The table lists the elastic constant C44, transverse speed of sound and density of 10 crystals of space group Fm-3m, calculated with PBEsol in VASP 6.6.1.

```
crystal,C44 (GPa),transverse speed of sound (km/s),density (g/cm³)
K2TaAsO6,129,4.7,6.246
BaCaZr2O6,76,4.2,5.304
Y6AlGaC2,61,3.7,4.845
CaSiF6,12,3.4,2.477
TiPd7,106,2.5,11.332
K2NiF6,13,2.0,3.179
Cs2LiBiCl6,12,1.7,3.998
Cs2MnCl6,8,1.4,3.428
Cs2PdCl6,8,1.3,3.693
Cs2PtI6,8,1.0,5.652
```

Among the crystals listed, K2TaAsO6 has the highest transverse speed of sound (4.7 km/s) and Cs2PtI6 the lowest (1.0 km/s). In general, the transverse speed of sound is higher where the elastic constant C44 is higher, although the trend is not strict.

The tendency does not hold for TiPd7 compared with Y6AlGaC2. Although the elastic constant C44 of TiPd7 is higher, 106 GPa as opposed to 61 GPa, its transverse speed of sound of 2.5 km/s is lower than the 3.7 km/s of Y6AlGaC2. Of the crystals listed, 4 contain caesium. Their mean transverse speed of sound is 1.4 km/s, while that of the others is 3.4 km/s.